Below are 9 crystals of space group P-6m2, each with its volume per atom, transverse speed of sound, shear modulus and longitudinal speed of sound as calculated with r2SCAN in the unnamed plane-wave code.

```
crystal   volume per atom (Å³)  transverse speed of sound (km/s)  shear modulus (GPa)  longitudinal speed of sound (km/s)
WP2                      16.53                              3.27                   88                                5.80
TiAl2Ag                  16.29                              3.53                   67                                6.17
TiAgPt2                  15.88                              1.78                   45                                3.98
NbMoSiC                  13.33                              4.00                  114                                7.34
Ta2NbCN2                 11.01                              4.17                  217                                7.05
TaMoC2                   10.89                              4.07                  190                                7.14
NbMo2CN2                 10.40                              5.28                  241                                8.86
W2MoC3                   10.39                              4.57                  277                                7.56
TiNbN2                   10.29                              5.17                  182                                8.92
```

The highest shear modulus belongs to W2MoC3 (277 GPa), the lowest to TiAgPt2 (45 GPa). Ranking the crystals by shear modulus and by transverse speed of sound gives broadly similar orders, with a higher shear modulus usually meaning a higher transverse speed of sound. The tendency does not hold between Ta2NbCN2 and TiNbN2: the shear modulus is 217 GPa for Ta2NbCN2 and 182 GPa for TiNbN2, but the transverse speed of sound is 4.17 km/s for Ta2NbCN2 and 5.17 km/s for TiNbN2, so Ta2NbCN2 has the lower transverse speed of sound. The 5 crystals that contain carbon have a mean shear modulus of 208 GPa, the others a mean of 96 GPa.